## Calculation of Poisson's ratio, elastic constant C33 and Young's modulus for crystals that contain silver

In the table, calculated values of the Poisson's ratio, elastic constant C33 and Young's modulus are given for 10 crystals that contain silver. The calculations were performed with UPET at the PET-OMat-S level.

```
crystal             Poisson's ratio  C33 (GPa)  Young's modulus (GPa)
In5Ni2Ag2Bi (P3m1)           0.3889       77.9                     41
GaAgTe2 (I-42d)              0.3253       49.5                     42
InAg2BSe4 (I-4)              0.3537       66.6                     47
SrAg2As2 (P4/nmm)            0.3697       89.9                     48
CuAg3 (I4/mmm)               0.4099      112.0                     52
TiAlAgRu (I-4m2)             0.4124      224.7                     82
TaAl2Ag (I4/mmm)             0.3387      150.2                    118
NiCu2Ag (I-4m2)              0.3604      174.7                    119
Co6Ag (P-3m1)                0.3199      283.6                    180
Co10NiAg (P3m1)              0.3063      309.2                    199
```

A tendency is observed for the Young's modulus to be higher where the elastic constant C33 is higher. In5Ni2Ag2Bi goes against this: its elastic constant C33 is higher than that of GaAgTe2 (77.9 GPa against 49.5 GPa), yet its Young's modulus is lower (41 GPa against 42 GPa). The highest elastic constant C33 in the table is found for Co10NiAg (309.2 GPa), and the lowest for GaAgTe2 (49.5 GPa). Whether all of these crystals can be made is not shown by calculations of this kind, and some of them exist only on paper.